**Volume per atom and band gap across a set of crystals of space group R32 that contain oxygen**

In the following table, 11 crystals of space group R32 that contain oxygen are compared by their volume per atom and band gap. These values come from calculations with LDA in SIESTA 5.4.2. With LDA, the calculated band gaps tend to be smaller than the measured values.

```
crystal,volume per atom (Å³),band gap (eV)
ZnSnO3,11.2,1.1
CdSnO3,12.6,0.4
MgSnO3,11.2,2.2
AlInO3,10.4,2.5
BaZr3O6,13.3,0.0
AlGaO3,9.0,4.2
KLiBi2O6,13.6,0.2
BaSc2B2O7,17.0,4.2
YTlO3,14.2,1.1
Sc2PbB2O7,16.2,4.1
YAlO3,11.1,4.1
```

Knowing the volume per atom of a crystal here does not say much about its band gap. ZnSnO3 and YAlO3 are almost equal in volume per atom, at 11.2 Å³ and 11.1 Å³, yet they differ clearly in band gap, which is 1.1 eV for ZnSnO3 and 4.1 eV for YAlO3. The 3 crystals that contain aluminium have a mean volume per atom of 10.2 Å³, while the others have a mean volume per atom of 13.7 Å³.